For 8 hydrogen interstitials, we calculated the maximum shift of a host atom, density of states near the Fermi level and defect formation energy with PBEsol, running VASP. Here is what came out.

| crystal | crystal structure | defect | max. shift of a host atom (Å) | DOS within 0.4 eV of the Fermi level (states/eV per atom) | defect formation energy (eV) |
|---|---|---|---|---|---|
| Zr | fcc | H interstitial, cell of 28 atoms | 0.03 | 1.36 | -0.8 |
| ZnSnN2 | P-6m2 | H interstitial, cell of 33 atoms | 0.68 | 0.05 | -0.5 |
| BaMg4Si3 | P4/mmm | H interstitial, cell of 33 atoms | 0.09 | 0.20 | 0.5 |
| TiP | P6_3/mmc | H interstitial, cell of 33 atoms | 0.17 | 0.39 | 0.7 |
| TaSiC2 | P3m1 | H interstitial, cell of 37 atoms | 0.21 | 0.29 | 0.7 |
| TaNb3N4 | P-6m2 | H interstitial, cell of 25 atoms | 0.06 | 0.10 | 0.8 |
| HfTiN2 | P2/m | H interstitial, cell of 25 atoms | 0.13 | 0.36 | 1.8 |
| MnB2 | P6/mmm | H interstitial, cell of 25 atoms | 0.08 | 0.32 | 2.0 |

The defect formation energy ranges from -0.8 eV for the H interstitial in Zr up to 2.0 eV for the H interstitial in MnB2. Across these crystals, the maximum shift of a host atom does not follow the defect formation energy in any obvious direction.

The defect energies are for neutral defects, with atoms exchanged with the pure elements.